### Crystals of three elements compared by volume per atom and formation energy

We calculated the volume per atom and formation energy of 13 crystals of three elements with PET-MAD-S 1.6. The calculations used UPET 0.3.1. The table gives the results.

```
crystal   structure  volume per atom (Å³)  formation energy (eV/atom)
Au4SnSb          R3                20.587                      0.0728
Zn4Sb2S      P4/mmm                22.600                      0.0644
Mg6Zn5In       Imm2                19.205                     −0.0379
Si5GeC6        P3m1                10.617                     −0.2179
Zr2RuSi    P6_3/mmc                19.121                     −0.3462
Ga2TeSe        Pbcm                26.645                     −0.3555
CdPbTe2       Fd-3m                31.447                     −0.4694
TiInN2       P4/mmm                11.155                     −0.6953
Ga2TeS2      I4_1md                25.871                     −0.7286
ZrAlPd         Imma                16.919                     −0.7769
HfTi5Si4       P4/m                15.664                     −0.8082
Y4As2Se3      P-6m2                28.027                     −1.6814
Na2MgCl4       Pbam                22.238                     −2.1312
```

- We find no clear link between volume per atom and formation energy in these crystals.
- The volume per atom of Zn4Sb2S (22.600 Å³) is close to that of Na2MgCl4 (22.238 Å³). The formation energy, however, is 0.0644 eV/atom for Zn4Sb2S and −2.1312 eV/atom for Na2MgCl4.
- For formation energy, Au4SnSb stands at the top with 0.0728 eV/atom. Na2MgCl4 stands at the bottom with −2.1312 eV/atom.